## On the mean nearest-neighbour distance and maximum zone-centre phonon frequency without LO shift of crystals that contain calcium

Using SIESTA with PBE, the mean nearest-neighbour distance and maximum zone-centre phonon frequency without LO shift were computed for 9 crystals that contain calcium. The table below summarises the results.

| crystal | mean nearest-neighbour distance (Å) | max. phonon at Γ, no LO shift (cm⁻¹) |
|---|---|---|
| Ca2TiSnO6 (I4/m) | 2.07 | 771 |
| CaPd2 (cubic Laves) | 2.89 | 250 |
| CaMgCl4 (P4/mmm) | 2.83 | 257 |
| CaInAs (P-62m) | 3.07 | 155 |
| CaSi2 (R-3m) | 2.65 | 415 |
| BaCa2PbO (P4/mmm) | 2.76 | 280 |
| CaSe (rock salt) | 2.98 | 170 |
| Sr2Ca2Sb2O (Imm2) | 2.79 | 345 |
| Ca2LiGe (F-43m) | 3.17 | 264 |

Of the crystals in the table, Ca2LiGe had the largest mean nearest-neighbour distance, at 3.17 Å, and Ca2TiSnO6 the smallest, at 2.07 Å. On the whole, where the maximum zone-centre phonon frequency without LO shift was higher, the mean nearest-neighbour distance was smaller. This tendency did not hold for Ca2LiGe and CaPd2. Although Ca2LiGe had the higher maximum zone-centre phonon frequency without LO shift (264 cm⁻¹ against 250 cm⁻¹), its mean nearest-neighbour distance of 3.17 Å was larger than the 2.89 Å of CaPd2.

The calculations said nothing about whether all of these crystals could be made. Several of them had only been proposed on paper.